For 10 crystals of space group P3m1, elastic constant C11, elastic constant C12 and volume per atom were calculated with MACE at the MACE-MPA-0 level, and the results are collected below.

```
crystal	C11 (GPa)	C12 (GPa)	volume per atom (Å³)
CuGeO2	113	124.55	13.06
Si4SnC5	379	102.46	11.65
AgAuPd2Sb2	119	102.81	19.17
In4SbAsN2	72	40.75	23.49
AlNiCu	198	89.94	12.43
Al5InAsN5	216	85.75	13.02
HfVC	277	75.77	13.49
TiAlAg	137	82.02	17.07
Al2InAsP2	136	55.63	23.37
LaGd3O6	208	131.22	14.96
```

Looking across the table, elastic constant C11 tends to fall as volume per atom rises, although the trend is not strict. Against this trend, HfVC has a larger volume per atom than AlNiCu (13.49 Å³ and 12.43 Å³), but its elastic constant C11 of 277 GPa is higher than the 198 GPa of AlNiCu. Ranked by volume per atom, In4SbAsN2 stands at the top with 23.49 Å³ and Si4SnC5 at the bottom with 11.65 Å³. Averaged over the 3 crystals that contain indium, the volume per atom is 19.96 Å³, compared with 14.55 Å³ for all others.